Below are the lattice parameter b, density and volume per atom of 7 crystals of space group Pm that contain sulfur. They come from rVV10 calculations in Quantum ESPRESSO 7.5.

| crystal | b (Å) | density (g/cm³) | volume per atom (Å³) |
|---|---|---|---|
| Ge2Sn2TeSe2S | 4.0989 | 5.2 | 27.7 |
| GeSnSeS | 3.9898 | 4.9 | 25.5 |
| Pb4S3O | 5.8781 | 7.4 | 26.4 |
| In2Bi2Te5S | 4.3651 | 6.7 | 32.6 |
| In2Bi2Te3S3 | 4.1644 | 6.3 | 29.8 |
| InBiTeS2 | 4.0593 | 6.1 | 28.1 |
| Pb4SO3 | 5.3102 | 8.3 | 22.9 |

- For density, Pb4SO3 stands at the top with 8.3 g/cm³. GeSnSeS stands at the bottom with 4.9 g/cm³.
- Lattice parameter b and density mostly rise together. A larger lattice parameter b usually comes with a higher density.
- Ge2Sn2TeSe2S and InBiTeS2 go against this trend. The lattice parameter b of Ge2Sn2TeSe2S is larger (4.0989 Å against 4.0593 Å). Yet its density is lower: 5.2 g/cm³ against 6.1 g/cm³.